Defect formation energy, maximum shift of a host atom, outward shift of the neighbours and density of states near the Fermi level for a set of gallium vacancies in crystals that contain gallium

Listed below are 11 gallium vacancies in crystals that contain gallium with their defect formation energy, maximum shift of a host atom, outward shift of the neighbours and density of states near the Fermi level. These are calculated values, obtained with PBEsol in the unnamed plane-wave code.

\begin{tabular}{lrrrrrr}
\hline
crystal & crystal structure & defect & defect formation energy (eV) & max. shift of a host atom (Å) & mean outward shift of neighbours (Å) & DOS within 0.4 eV of the Fermi level (states/eV per atom) \\
\hline
Ga4In2Sb5As & Pm & Ga vacancy (site 3 of 4), cell of 23 atoms & 1.50 & 2.0 & -0.50 & 0.2 \\
Ga5Sb4As & R3m & Ga vacancy (site 5 of 5), cell of 29 atoms & 2.11 & 0.4 & -0.35 & 0.2 \\
Ga2SbAs & R3m & Ga vacancy (next to 4 As), cell of 31 atoms & 2.77 & 0.3 & -0.19 & 0.2 \\
Ga7Pt3 & Im-3m & Ga vacancy (7-fold site), cell of 39 atoms & 1.32 & 0.3 & -0.02 & 0.3 \\
AlGa & Pm & Ga vacancy (next to 5 Al and 7 Ga), cell of 31 atoms & 0.32 & 0.2 & -0.08 & 0.4 \\
LaGa3Pd2 & P6/mmm & Ga vacancy, cell of 35 atoms & 1.63 & 0.1 & -0.08 & 0.5 \\
Sr2AlGa3Au4 & P-4m2 & Ga vacancy (5-fold site), cell of 29 atoms & 1.36 & 0.3 & -0.10 & 0.5 \\
YGa3Pt & I-4m2 & Ga vacancy (4-fold site), cell of 24 atoms & 0.47 & 0.6 & -0.64 & 0.5 \\
LaMgGa & P-62m & Ga vacancy (next to 6 La and 3 Mg), cell of 26 atoms & 2.31 & 0.1 & 0.03 & 0.7 \\
Cr2GaC & P6\_3/mmc & Ga vacancy, cell of 31 atoms & 1.93 & 0.0 & 0.01 & 0.9 \\
Th2Ga & I4/mcm & Ga vacancy, cell of 23 atoms & 0.88 & 0.1 & 0.01 & 1.1 \\
\hline
\end{tabular}

The outward shift of the neighbours and the maximum shift of a host atom tend to move in opposite directions: crystals with a larger outward shift of the neighbours mostly show a smaller maximum shift of a host atom. This does not hold for the Ga vacancy in Ga7Pt3 and the Ga vacancy in AlGa. The outward shift of the neighbours of the Ga vacancy in Ga7Pt3 is larger, at -0.02 Å against -0.08 Å, but its maximum shift of a host atom is larger, at 0.3 Å against 0.2 Å.

Of the crystals in the table, 3 contain antimony. Their mean outward shift of the neighbours is -0.35 Å, while that of the others is -0.11 Å. At 0.03 Å, the outward shift of the neighbours of the Ga vacancy in LaMgGa is the largest in the table. That of the Ga vacancy in YGa3Pt, at -0.64 Å, is the smallest. All defects considered here are neutral. Their energies are given for atoms exchanged with the pure elements.